Using CP2K 2026.2 with PBEsol, we calculated the density of states near the Fermi level, lattice parameter c, density and volume per atom of 12 crystals of space group P3m1 that contain tellurium, and the results are collected in the table.

| crystal | DOS within 0.2 eV of the Fermi level (states/eV per atom) | c (Å) | density (g/cm³) | volume per atom (Å³) |
|---|---|---|---|---|
| InAgTeO | 0.466 | 7.53 | 6.76 | 22.502 |
| AlAgTe2 | 0.220 | 7.48 | 6.05 | 26.763 |
| AgInTe2 | 0.204 | 7.46 | 5.82 | 34.100 |
| InAuTe2 | 0.256 | 7.40 | 7.04 | 33.443 |
| InCoTeSe | 0.438 | 7.28 | 7.11 | 22.205 |
| GaCuTeO | 0.516 | 6.68 | 6.21 | 18.500 |
| YAgTeO | 0.331 | 6.53 | 6.23 | 22.669 |
| YCoTeSe | 0.782 | 6.47 | 7.17 | 20.532 |
| LuCoTeSe | 0.810 | 6.32 | 9.21 | 19.851 |
| ScCoTeSe | 0.880 | 6.16 | 6.83 | 18.857 |
| AlCoTeSe | 0.660 | 5.00 | 6.46 | 18.793 |
| PtTeSe | 0.335 | 4.97 | 10.01 | 22.217 |

Crystals with a higher density of states near the Fermi level mostly have a smaller volume per atom, though there are exceptions. LuCoTeSe and GaCuTeO run against this tendency: LuCoTeSe has the higher density of states near the Fermi level of the two (0.810 states/eV per atom against 0.516 states/eV per atom), yet its volume per atom is larger (19.851 Å³ against 18.500 Å³).